This table holds calculated density and mean nearest-neighbour distance for 7 crystals of three elements. The method was r2SCAN, run in VASP.

| crystal | structure | density (g/cm³) | mean nearest-neighbour distance (Å) |
|---|---|---|---|
| CaMg2N2 | P-3m1 | 2.96 | 2.21 |
| RbK2Bi | Heusler | 3.77 | 3.76 |
| Mg6HgO7 | I4/mmm | 5.24 | 2.08 |
| Hg2SnF6 | P-62m | 7.27 | 2.13 |
| FeNiB | Fmmm | 7.82 | 2.13 |
| Al3Ni2Pt | Fmm2 | 8.16 | 2.42 |
| Ta3NbNi8 | P3m1 | 12.11 | 2.48 |

The density and the mean nearest-neighbour distance are not clearly related here. Of the crystals listed, 3 contain nickel. Their density averages 9.36 g/cm³, against 4.81 g/cm³ for the others.